Distance to the site's neighbours and change in volume per atom of point defects in crystals that contain niobium

This page collects calculated values of distance to the site's neighbours and change in volume per atom for 17 point defects in crystals that contain niobium. All calculations were carried out in VASP with r2SCAN+D3(BJ).

| crystal | crystal structure | defect | mean distance to neighbours (Å) | change in volume (%) |
|---|---|---|---|---|
| NbTe2 | CdI2 type | 25% Bi | 2.99 | -0.48 |
| NbBr4 | C2/m | 4.17% Te | 2.70 | 1.87 |
| NbMoSe4 | P-6m2 | 6.25% Bi | 2.87 | 1.11 |
| NbMoSeS3 | P3m1 | 5.56% Cl | 2.51 | -0.22 |
| NbW2MoSe8 | Pmm2 | P-doped, cell of 24 atoms | 2.40 | -0.85 |
| NbWSe4 | P-6m2 | 25% Bi | 3.07 | 4.82 |
| NbS3 | P-1 | 25% Zr | 2.62 | 1.97 |
| HfNbS4 | P-3m1 | Sc-doped, cell of 24 atoms | 2.53 | -1.63 |
| NbSe2 | CdI2 type | 11.1% Bi | 2.78 | 4.23 |
| NbWMo2Se8 | P-6m2 | As-doped, cell of 36 atoms | 2.53 | -0.41 |
| NbWSe3S | P3m1 | 16.7% Bi | 2.99 | 1.87 |
| NbMoSe2S2 | P3m1 | W-doped, cell of 24 atoms | 2.48 | -0.01 |
| NbWSe2S2 | P-6m2 | 25% Sb | 3.00 | 3.06 |
| NbMoSe3S | P3m1 | As-doped, cell of 24 atoms | 2.54 | 0.80 |
| NbMoTeSe3 | P3m1 | As-doped, cell of 24 atoms | 2.54 | -0.84 |
| Nb2CS2 | R-3m | Cl-doped, cell of 35 atoms | 2.60 | 0.49 |
| Nb4Se3S5 | P3m1 | 6.67% Cl | 2.57 | 0.16 |

The changes in volume per atom range from -1.63 % for Sc-doped HfNbS4 to 4.82 % for NbWSe4 with 25% Bi. In general, the change in volume per atom rises with the distance to the site's neighbours, though not in every case. A case that does not fit is the comparison of NbTe2 with 25% Bi (distance to the site's neighbours 2.99 Å, change in volume per atom -0.48 %) with As-doped NbMoSe3S (distance to the site's neighbours 2.54 Å, change in volume per atom 0.80 %), where the larger distance to the site's neighbours is accompanied by a smaller change in volume per atom. Likewise, As-doped NbMoTeSe3 has a larger distance to the site's neighbours than W-doped NbMoSe2S2 (2.54 Å and 2.48 Å, respectively), but a smaller change in volume per atom (-0.84 % and -0.01 %). Of the crystals in the table, 7 contain molybdenum. Their mean change in volume per atom is -0.06 %, while that of the rest is 1.64 %.